### Table of crystals that contain sodium with densities of states near the Fermi level

I computed densities of states near the Fermi level for 8 crystals that contain sodium with PBEsol, using Elk. The results are in the table. The structures were relaxed beforehand with PBE. I took the mean atomic mass from the formula, not from the calculations.

```
crystal  structure  DOS within 0.2 eV of the Fermi level (states/eV per atom)  mean atomic mass (u)
RbNaAu2    Heusler                                                       0.08                125.60
NaTl         Fd-3m                                                       0.41                113.69
Na2InSn   P6_3/mmc                                                       0.51                 69.88
NaIn          C2/m                                                       0.45                 68.91
NaIn         Fd-3m                                                       0.26                 68.91
NaIn     CsCl type                                                       0.52                 68.91
NaIn          R-3m                                                       0.46                 68.91
NaAg         Fd-3m                                                       0.30                 65.43
```

Of all entries, NaIn (CsCl type) has the highest density of states near the Fermi level (0.52 states/eV per atom) and RbNaAu2 the lowest (0.08 states/eV per atom). I find no clear relation between the density of states near the Fermi level and the mean atomic mass in this table. Averaged over the 5 crystals that contain indium, the density of states near the Fermi level is 0.44 states/eV per atom. For the others it is 0.26 states/eV per atom.